Table of band gap and effective hole mass for crystals of space group R3m

In this experiment 8 crystals of space group R3m were calculated with AM05 in SIESTA, and their band gap and effective hole mass are set out below. Geometries were taken from a prior relaxation with r2SCAN. Mean atomic masses were obtained from the formulae rather than computed.

```
crystal        band gap (eV)  hole mass (mₑ)  mean atomic mass (u)
AlGaB2N4               2.614             0.6                    22
ZnAl3GaCdO8            2.954             1.0                    33
Al4GaAsP4              1.358             0.3                    38
AlGa4P5                1.556             0.2                    46
Zn2Cd3Se2S3            0.893             0.4                    72
Ti4PdPt3Si3Sn          0.800             0.8                    91
Ti2Pt2SiGe             0.865             0.7                    98
Ti4PdPt3SiSn3          0.738             0.8                   106
```

The effective hole mass and the mean atomic mass show no evident connection here.

With AM05, calculated band gaps generally fall short of those found by measurement.